### Computed Young's modulus, elastic constant C11 and elastic constant C13 for a set of crystals that contain oxygen

Using MACE-MPA-0 as implemented in MACE 0.3.16, we computed the Young's modulus, elastic constant C11 and elastic constant C13 of 7 crystals that contain oxygen, and the table shows them side by side.

\begin{tabular}{lrrr}
\hline
crystal & Young's modulus (GPa) & C11 (GPa) & C13 (GPa) \\
\hline
Ba2ScTaO6 (P4/mmm) & 226 & 290 & 81 \\
VCrO3 (R32) & 207 & 318 & 152 \\
AlGaAg2O4 (R-3m) & 162 & 241 & 67 \\
Lu4Y2O9 (R3) & 141 & 270 & 106 \\
GaInBi2O6 (P-6m2) & 121 & 175 & 113 \\
KZn4PO3 (P-6m2) & 70 & 145 & 30 \\
La2MnCdO6 (R-3) & 63 & 209 & 78 \\
\hline
\end{tabular}

The highest Young's modulus in the table belongs to Ba2ScTaO6, at 226 GPa, and the lowest Young's modulus to La2MnCdO6, at 63 GPa. In most rows, elastic constant C11 and Young's modulus move together: a higher elastic constant C11 usually comes with a higher Young's modulus. The rule does not hold for every pair. VCrO3 has a higher elastic constant C11 than Ba2ScTaO6 (318 GPa against 290 GPa), yet a lower Young's modulus (207 GPa against 226 GPa).